# A comparison of density, effective electron mass and band gap in crystals that contain chlorine

Calculations with PBEsol in SIESTA 5.4.2 provided the density, effective electron mass and band gap of 8 crystals that contain chlorine, which are presented in the following table. The column for mean atomic mass is derived from the chemical formulae rather than from the calculations.

| crystal | density (g/cm³) | electron mass (mₑ) | mean atomic mass (u) | band gap (eV) |
|---|---|---|---|---|
| RbBa2PCl2 (P-6m2) | 3.7 | 0.4 | 77.00 | 1.47 |
| NaLi3AgBr2Cl3 (Imm2) | 3.4 | 0.4 | 41.78 | 3.02 |
| Cs2ZnCl4 (P2_1/m) | 3.5 | 0.4 | 67.57 | 4.68 |
| Li3Ag2BrCl4 (R3m) | 3.3 | 0.5 | 45.83 | 1.96 |
| Li2ClF (P4/mmm) | 2.2 | 0.6 | 17.08 | 6.43 |
| Li4H3ClO3 (P2_1/m) | 1.6 | 0.6 | 10.38 | 4.66 |
| Ba2NCl (R-3m) | 5.0 | 0.6 | 81.03 | 1.12 |
| SrCaNCl (R3m) | 3.6 | 0.6 | 44.29 | 2.12 |

- The density ranges from 1.6 g/cm³ for Li4H3ClO3 to 5.0 g/cm³ for Ba2NCl.
- The data suggest a general tendency: where the density is higher, the mean atomic mass is usually higher too.
- NaLi3AgBr2Cl3 and Li3Ag2BrCl4 go against this tendency. NaLi3AgBr2Cl3 has the higher density of the two (3.4 g/cm³ against 3.3 g/cm³). Yet its mean atomic mass is lower: 41.78 u against 45.83 u.
- Although the atoms of Li3Ag2BrCl4 are heavier, it is the less dense of the two. This follows from the volume per atom, which is 23.35 Å³ for Li3Ag2BrCl4 against 20.24 Å³ for NaLi3AgBr2Cl3.
- The 4 crystals that contain lithium have a mean density of 2.6 g/cm³, compared with 4.0 g/cm³ for the remaining ones.

Whether all of these crystals can actually be made is not shown by calculations of this kind, and some of them exist only on paper.